For this exercise I calculated the mean nearest-neighbour distance and formation energy of 13 crystals that contain carbon with LDA, running VASP, and collected the results in the table below. I did not calculate the mean atomic mass. It comes directly from the chemical formula.

```
crystal     structure  mean atomic mass (u)  mean nearest-neighbour distance (Å)  formation energy (eV/atom)
TaWC2            R-3m                  97.2                                2.182                      -0.240
NbWSiC           Pmm2                  79.2                                2.290                      -0.100
NbMoSiC          Pmm2                  57.2                                2.283                      -0.140
Zr2Hf4C3N3       C2/m                  81.2                                2.252                      -1.488
Ta5CN4           R-3m                  97.3                                2.173                      -1.171
LiC12          P6/mmm                  11.6                                1.490                      -0.029
TiVCN          P4/mmm                  31.2                                2.054                      -1.234
Cr2AlC       P6_3/mmc                  35.7                                2.102                      -0.238
V2Si3CN4         R-3m                  25.4                                1.903                      -0.649
TiNbCN          I-4m2                  41.7                                2.128                      -1.337
ZrSi7C8          P3m1                  24.0                                1.899                      -0.162
Ti2MoCN2       I4/mmm                  38.6                                2.097                      -1.404
Zr5TaSi2C4      P-3m1                  61.8                                2.349                      -0.869
```

A higher mean atomic mass tends to come with a larger mean nearest-neighbour distance here, although the pattern is not strict. There are exceptions, such as Ta5CN4 and Zr5TaSi2C4: Ta5CN4 has the higher mean atomic mass (97.3 u against 61.8 u), yet its mean nearest-neighbour distance is smaller (2.173 Å against 2.349 Å). Of all entries, Zr5TaSi2C4 has the largest mean nearest-neighbour distance, at 2.349 Å, and LiC12 the smallest, at 1.490 Å.